Change in volume per atom, distance to the site's neighbours and substitution energy across a set of point defects in crystals that contain tungsten

The workflow computed change in volume per atom, distance to the site's neighbours and substitution energy for 8 point defects in crystals that contain tungsten. It used SevenNet-l3i5 as the method and SevenNet as the program. The results are collected in the following table.

```
crystal   crystal structure                      defect  change in volume (%)  mean distance to neighbours (Å)  substitution energy (eV)
W3MoSi8                P2/m  Ta-doped, cell of 24 atoms                  0.83                             2.66                     −0.14
Cr2WMoN4               P3m1  Ti-doped, cell of 32 atoms                 −0.32                             2.21                     −2.82
NbAl6W                 Cmmm  Sn-doped, cell of 32 atoms                  1.57                             2.87                      1.20
W3Mo2                I4/mmm  Cr-doped, cell of 25 atoms                 −0.95                             2.69                      0.34
Al4CuW                 Cmme  Ni-doped, cell of 36 atoms                 −0.66                             2.55                     −0.78
W3Mo4                   R3m  Cr-doped, cell of 28 atoms                 −0.87                             2.69                      0.24
WMo                    C2/m  Ta-doped, cell of 24 atoms                  0.33                             2.79                     −0.55
W                       bcc  Ni-doped, cell of 32 atoms                 −0.59                             2.72                      0.78
```

The substitution energy is highest for Sn-doped NbAl6W (1.20 eV) and lowest for Ti-doped Cr2WMoN4 (−2.82 eV). The substitution energy and the distance to the site's neighbours mostly rise together. Where the substitution energy is higher, the distance to the site's neighbours is usually larger too. Compare Cr-doped W3Mo2 with Ta-doped WMo. The substitution energy is 0.34 eV for Cr-doped W3Mo2 and −0.55 eV for Ta-doped WMo, so it is higher for Cr-doped W3Mo2. The distance to the site's neighbours is 2.69 Å for Cr-doped W3Mo2 and 2.79 Å for Ta-doped WMo, which is smaller for Cr-doped W3Mo2. Each defect is neutral. Its energy is computed for exchange of atoms with the pure elements.